Fermi velocity and density of states near the Fermi level of crystals of space group Imm2

Each row is one of 6 crystals of space group Imm2. The columns give the Fermi velocity and density of states near the Fermi level. These were calculated in VASP with SCAN. All structures had been relaxed with PBEsol first. That is a different method from the one used here.

\begin{tabular}{lrr}
\hline
crystal & mean Fermi velocity (×10⁵ m/s) & DOS within 0.2 eV of the Fermi level (states/eV per atom) \\
\hline
InAgBi & 10.362 & 0.402 \\
VNiPt & 3.835 & 0.723 \\
InAgSn & 11.695 & 0.363 \\
AlCuAg & 11.436 & 0.214 \\
Co2CuRu & 3.049 & 0.747 \\
CoRu3 & 4.338 & 0.894 \\
\hline
\end{tabular}

The largest value of the density of states near the Fermi level is 0.894 states/eV per atom, for CoRu3. The smallest is 0.214 states/eV per atom, for AlCuAg. Crystals with a higher density of states near the Fermi level mostly have a lower Fermi velocity.

InAgSn is an exception. Its density of states near the Fermi level is higher than that of AlCuAg (0.363 states/eV per atom against 0.214 states/eV per atom). But its Fermi velocity is higher: 11.695 ×10⁵ m/s against 11.436 ×10⁵ m/s. Mean density of states near the Fermi level of the 3 crystals that contain silver: 0.326 states/eV per atom. Mean density of states near the Fermi level of the others: 0.788 states/eV per atom.